Results for crystals of the Cu3Au type that contain lead: lattice parameter a, density and elastic constant C12

Listed below are 6 crystals of the Cu3Au type that contain lead with their lattice parameter a, density and elastic constant C12. All values were calculated with r2SCAN, using VASP 6.6.1.

| crystal | a (Å) | density (g/cm³) | C12 (GPa) |
|---|---|---|---|
| YPb3 | 4.861 | 10.27 | 52.3 |
| Mn3Pb | 4.178 | 8.47 | 51.3 |
| Pt3Pb | 4.098 | 19.13 | 171.8 |
| CaPb3 | 4.917 | 9.20 | 33.6 |
| La3Pb | 5.083 | 7.89 | 32.3 |
| ThPb3 | 4.897 | 12.07 | 57.0 |

The lowest density is that of La3Pb, 7.89 g/cm³. The highest is that of Pt3Pb, 19.13 g/cm³. A higher density tends to go with a higher elastic constant C12, though not in every case. Not every pair follows the tendency. CaPb3 has a higher density than Mn3Pb (9.20 g/cm³ and 8.47 g/cm³), but its elastic constant C12 is lower (33.6 GPa and 51.3 GPa).